Films that contain arsenic: mean nearest-neighbour distance and surface energy

I calculated the mean nearest-neighbour distance and surface energy of 11 films that contain arsenic with PET-OMat-S+D3(BJ), running UPET, and set out the values in the table below.

```
crystal             crystal structure    film  mean nearest-neighbour distance (Å)  surface energy (J/m²)
Al2BAs3(010)                     Imm2  22.8 Å                               2.2200                  1.175
Ga2AsP(001)                      C2/m   6.7 Å                               2.3559                  0.798
GaAlAs2(11-20)                   P3m1   8.0 Å                               2.4406                  0.813
AlTlAsP(11-20)                   P3m1   6.2 Å                               2.4498                  0.617
GaInAs2(11-20)                    R3m   4.2 Å                               2.4795                  0.588
Al3SbAs2(11-20)                  P3m1   6.2 Å                               2.4858                  0.850
Ga2In3As5(11-20)                  R3m   4.2 Å                               2.5078                  0.575
InAs(110)                 zinc blende   8.6 Å                               2.6429                  0.650
In4SbAs3(11-20)                  P3m1   4.4 Å                               2.6451                  0.505
AlIn4Sb3As2(11-20)                R3m   6.8 Å                               2.6824                  0.610
In2SbAs(11-20)                   P3m1   8.9 Å                               2.6932                  0.502
```

A higher surface energy goes, in most cases, with a smaller mean nearest-neighbour distance. I note an exception in InAs(110) and GaInAs2(11-20). Although InAs(110) has a higher surface energy (0.650 J/m²) than GaInAs2(11-20) (0.588 J/m²), its mean nearest-neighbour distance of 2.6429 Å is larger than the 2.4795 Å found for GaInAs2(11-20). Al3SbAs2(11-20) and Ga2AsP(001) also run against the tendency: the surface energy is 0.850 J/m² for Al3SbAs2(11-20) and 0.798 J/m² for Ga2AsP(001), yet the mean nearest-neighbour distance is 2.4858 Å for Al3SbAs2(11-20) and 2.3559 Å for Ga2AsP(001), so the mean nearest-neighbour distance of Al3SbAs2(11-20) is larger.